The table lists the volume per atom, Fermi velocity and formation energy of 9 crystals that contain platinum. All values were calculated with PBE in VASP.

```
crystal,volume per atom (Å³),mean Fermi velocity (×10⁵ m/s),formation energy (eV/atom)
Hf2CuPt (P4/mmm),17.7,3.53,-0.57
PdPtPbSb (P3m1),22.0,7.35,-0.34
NiPtGe (I-4m2),15.5,8.18,-0.30
PtAs2 (CdI2 type),19.0,10.12,-0.20
FeCoPt2 (Cmmm),13.8,3.26,-0.17
Cu3Pt (Fm-3m),13.0,7.56,-0.09
Pt2Rh (Immm),15.1,3.43,-0.01
Ni2PdPt (P2/m),13.5,2.54,-0.01
Ni3Pt (P-6m2),12.5,1.92,0.05
```

Where the formation energy is higher, the volume per atom is mostly smaller. Pt2Rh and Cu3Pt do not fit the tendency. The formation energy is -0.01 eV/atom for Pt2Rh and -0.09 eV/atom for Cu3Pt. The volume per atom is 15.1 Å³ for Pt2Rh and 13.0 Å³ for Cu3Pt, so the volume per atom of Pt2Rh is larger. PdPtPbSb has the largest volume per atom in the table, at 22.0 Å³. Ni3Pt has the smallest, at 12.5 Å³.